The following table gives net spin moments per atom for 13 crystals that contain manganese. The values were obtained with r2SCAN, as implemented in VASP 6.6.1. The geometries were taken from an earlier relaxation with PBE+U. The mean atomic mass is derived from the composition and does not depend on the calculations.

```
crystal,structure,mean atomic mass (u),net moment per atom (μB)
Mn2TlMo4O17,P-3m1,40,0.292
NbMnPb2O6,P2_1/m,66,0.400
Mn6MoO12,R-3,33,1.263
V2MnAg6F18,P-1,42,0.185
NaMnNiF6,C2/c,28,0.667
CaMnGe2O6,C2/c,34,0.000
KLi2MnO3,Cmcm,22,0.000
Mn2Tl2O5,Cmc2_1,67,0.005
Mn3Zn5O8,Cm,39,0.312
MnSn9O20,C2/m,48,0.100
CsK2MnF7,P4/mbm,36,0.273
MnTl4Fe3O8,C2/m,73,0.064
K3MnCu2F9,P4/mmm,31,0.200
```

The net spin moment per atom does not follow the mean atomic mass in any clear way here.